### Crystals of space group P6_3/mmc: mean nearest-neighbour distance, formation energy and density

For 13 crystals of space group P6_3/mmc, the mean nearest-neighbour distance, formation energy and density were calculated with r2SCAN, using VASP 6.6.1. The results are gathered in the table below. The column with the mean atomic mass is not calculated. Its values follow from the formula of each crystal.

| crystal | mean atomic mass (u) | mean nearest-neighbour distance (Å) | formation energy (eV/atom) | density (g/cm³) |
|---|---|---|---|---|
| LiYO2 | 31.96 | 1.905 | -3.1191 | 3.528 |
| YAuO2 | 79.47 | 2.087 | -2.4953 | 7.992 |
| SrAl2P2 | 40.71 | 2.570 | -0.8577 | 2.968 |
| NaLiTe2 | 71.28 | 2.996 | -0.8220 | 4.145 |
| YMgGe | 61.95 | 2.836 | -0.6004 | 4.781 |
| TiAlAu | 90.61 | 2.660 | -0.5519 | 9.279 |
| NaBeAs | 35.64 | 2.508 | -0.5419 | 3.188 |
| MgScGe | 47.30 | 2.773 | -0.5200 | 4.149 |
| Sc2In | 68.24 | 2.990 | -0.4793 | 4.905 |
| Ti2GaSi | 48.39 | 2.545 | -0.3255 | 4.684 |
| InAg2 | 110.19 | 2.805 | -0.0115 | 9.585 |
| CdAuSn | 142.70 | 2.894 | 0.0232 | 10.737 |
| ZnSiPb | 100.22 | 2.919 | 0.5850 | 7.727 |

Of all the crystals listed, CdAuSn has the highest density, at 10.737 g/cm³. The lowest density belongs to SrAl2P2, at 2.968 g/cm³. Crystals with a higher density tend to have a higher mean atomic mass as well. An exception is LiYO2. Its density (3.528 g/cm³) is higher than that of SrAl2P2 (2.968 g/cm³), while its mean atomic mass (31.96 u) is lower than that of SrAl2P2 (40.71 u). Although the atoms of SrAl2P2 are heavier, it is the less dense of the two. They take up more room, 22.772 Å³ per atom against 15.044 Å³ for LiYO2, and since density is the mean atomic mass divided by the volume per atom, this explains the difference.